Survey of work function and density of states near the Fermi level across films that contain tungsten

We consider 11 films that contain tungsten. Their work function and density of states near the Fermi level were computed in SIESTA at the AM05 level and are listed below. The structures used here come from an earlier relaxation with PBEsol.

```
crystal,crystal structure,film,work function (eV),DOS within 0.2 eV of the Fermi level (states/eV per atom)
WMoSi4(100),C2/m,15.6 Å,4.367,0.29
WP2(100),C2/m,11.1 Å,4.595,0.42
W4Mo(0001),R-3m,18.2 Å,3.705,0.47
WSi2(001),I4/mmm,11.7 Å,4.394,0.49
Ta2WSi6(001),C222,19.6 Å,3.897,0.49
WMoSi3Ge(010),Amm2,9.1 Å,4.164,0.51
Ag2W3(010),Fmmm,4.4 Å,4.267,0.61
W2C(001),Pbcn,7.8 Å,3.443,0.62
Ta2WMo2(100),C2/m,13.0 Å,3.552,0.68
NbW2Mo2(010),Fmm2,4.5 Å,4.223,0.91
CoNiW2(110),Pmmm,4.3 Å,4.454,1.23
```

The work function spans a range from 3.443 eV for W2C(001) to 4.595 eV for WP2(100). No clear connection between the density of states near the Fermi level and the work function can be seen here.